This table contains 7 crystals of four elements. Their maximum zone-centre phonon frequency without LO shift, volume per atom and density were computed in SevenNet with SevenNet-0.

```
crystal             max. phonon at Γ, no LO shift (cm⁻¹)  volume per atom (Å³)  density (g/cm³)
TiVWN3 (P3m1)                                      671.0                  9.74             9.23
Fe2CoPtB2 (Cm)                                     614.9                  9.96            10.76
CsLuC2O6 (C2/c)                                   1509.7                 16.04             4.43
BaZrS2F2 (P4mm)                                    396.7                 18.17             5.04
EuZnAlP2 (P2_1/m)                                  318.4                 20.26             5.02
Rb2SnPbF6 (P4/mmm)                                 347.4                 22.27             4.55
In2Ag3Au3Sn (P3m1)                                 140.8                 23.73             9.82
```

Of all entries, CsLuC2O6 has the highest maximum zone-centre phonon frequency without LO shift, at 1509.7 cm⁻¹, while In2Ag3Au3Sn has the lowest, at 140.8 cm⁻¹. Crystals with a larger volume per atom tend to have a lower maximum zone-centre phonon frequency without LO shift. One exception is given by CsLuC2O6, whose volume per atom (16.04 Å³) is larger than that of TiVWN3 (9.74 Å³) while its maximum zone-centre phonon frequency without LO shift (1509.7 cm⁻¹) is higher than that of TiVWN3 (671.0 cm⁻¹).